I calculated the maximum shift of a host atom and defect formation energy of 11 aluminium interstitials with SevenNet-l3i5 in SevenNet. The results are in the table.

```
crystal    crystal structure                             defect  max. shift of a host atom (Å)  defect formation energy (eV)
AlAs             zinc blende  Al interstitial, cell of 55 atoms                           0.12                         2.122
Al4InP5                  R3m  Al interstitial, cell of 31 atoms                           0.14                         2.411
Al2AsP                   R3m  Al interstitial, cell of 29 atoms                           0.22                         2.382
Al2PN                    R3m  Al interstitial, cell of 29 atoms                           0.79                         1.920
ScAl2GaO6                 R3  Al interstitial, cell of 41 atoms                           0.85                         3.472
Hf4Al2CN               P-3m1  Al interstitial, cell of 33 atoms                           0.87                        -0.054
Al5GaN6                   Cm  Al interstitial, cell of 37 atoms                           1.07                         7.387
AlCl3                   R-3c  Al interstitial, cell of 33 atoms                           1.14                         7.488
Al4SiO8                 C2/m  Al interstitial, cell of 27 atoms                           1.67                         2.993
AlGaInN3                P3m1  Al interstitial, cell of 37 atoms                           1.73                         1.269
AlCuSe2                I-42d  Al interstitial, cell of 33 atoms                           2.03                         2.243
```

The maximum shift of a host atom ranges from 0.12 Å for the Al interstitial in AlAs to 2.03 Å for the Al interstitial in AlCuSe2. Across these crystals, the maximum shift of a host atom says little about the defect formation energy. The 3 crystals that contain phosphorus have a mean maximum shift of a host atom of 0.38 Å. For the others the mean is 1.19 Å.

The energies given are for neutral defects, and the atoms added or removed are exchanged with the pure elements.